Films with (110) faces: work function, mean nearest-neighbour distance and surface energy

This table covers 12 films with (110) faces. Its columns give the work function, mean nearest-neighbour distance and surface energy. The numbers come from LDA calculations run in VASP.

| crystal | crystal structure | film | work function (eV) | mean nearest-neighbour distance (Å) | surface energy (J/m²) |
|---|---|---|---|---|---|
| MgAg(110) | CsCl type | 6.9 Å | 4.21 | 2.759 | 1.03 |
| AlNi(110) | CsCl type | 10.0 Å | 4.96 | 2.418 | 1.88 |
| Mo(110) | bcc | 4.4 Å | 4.66 | 2.525 | 3.12 |
| Li(110) | fcc | 6.1 Å | 3.15 | 2.937 | 0.59 |
| MoSiGe(110) | I4mm | 6.8 Å | 4.47 | 2.553 | 2.24 |
| TaNbC2(110) | P4/mmm | 6.6 Å | 3.79 | 2.141 | 1.89 |
| Li2AgSn(110) | Heusler | 8.9 Å | 3.78 | 2.785 | 0.69 |
| HfTiN2(110) | P4/mmm | 6.5 Å | 2.76 | 2.107 | 1.76 |
| HgPd(110) | P4/mmm | 10.6 Å | 4.84 | 2.775 | 1.18 |
| Fe(110) | bcc | 13.6 Å | 5.24 | 2.366 | 3.14 |
| NbAs(110) | I4_1md | 8.5 Å | 4.28 | 2.542 | 2.27 |
| AlRe2B2(110) | Cmmm | 11.7 Å | 5.12 | 2.077 | 3.19 |

The work function is largest for Fe(110). Its value is 5.24 eV. The work function is smallest for HfTiN2(110). Its value is 2.76 eV. The surface energy and the work function tend to move together. Where the surface energy is higher, the work function is usually larger too. A few crystals may not follow this.

Be careful with this trend. For TaNbC2(110), the surface energy is 1.89 J/m² and the work function is 3.79 eV. For HgPd(110), the surface energy is 1.18 J/m² and the work function is 4.84 eV. Here the higher surface energy comes with a work function that is smaller. Look at AlNi(110) and TaNbC2(110). They nearly share the same surface energy: 1.88 J/m² against 1.89 J/m². But the work function of AlNi(110) is 4.96 eV, while that of TaNbC2(110) is 3.79 eV.